# Calculated effective hole mass, density, formation energy and effective electron mass for crystals that contain lutetium

For 9 crystals that contain lutetium, the effective hole mass, density, formation energy and effective electron mass given here were computed at the WC level using SIESTA.

| crystal | hole mass (mₑ) | density (g/cm³) | formation energy (eV/atom) | electron mass (mₑ) |
|---|---|---|---|---|
| Lu2ScAlO6 (C2/m) | 1.188 | 7.80 | -3.5218 | 0.549 |
| LuScO3 (P3m1) | 0.819 | 7.58 | -3.6504 | 0.982 |
| K2LiLuCl6 (R-3m) | 1.614 | 2.97 | -2.1980 | 0.816 |
| Rb2LiLuCl6 (R-3m) | 1.652 | 3.47 | -2.2443 | 1.051 |
| LuYO3 (I4/mcm) | 0.842 | 7.59 | -3.3407 | 1.073 |
| LuScV2O8 (I-4m2) | 5.001 | 5.11 | -3.1556 | 1.055 |
| LaLuO3 (P3m1) | 0.987 | 8.39 | -3.6566 | 1.152 |
| Cs2LiLuCl6 (R-3m) | 1.753 | 3.90 | -2.3085 | 1.342 |
| LaLuO3 (I4/mcm) | 0.824 | 8.35 | -3.4979 | 0.909 |

Of all entries, LaLuO3 (P3m1) shows the highest density (8.39 g/cm³). At the other end stands K2LiLuCl6, with 2.97 g/cm³. There is a general tendency for the formation energy to decrease as the density increases, with some departures from it. LaLuO3 (I4/mcm) and LuScO3 run counter to this tendency. LaLuO3 (I4/mcm) has the higher density of the two, 8.35 g/cm³ against 7.58 g/cm³, but a higher formation energy, -3.4979 eV/atom against -3.6504 eV/atom.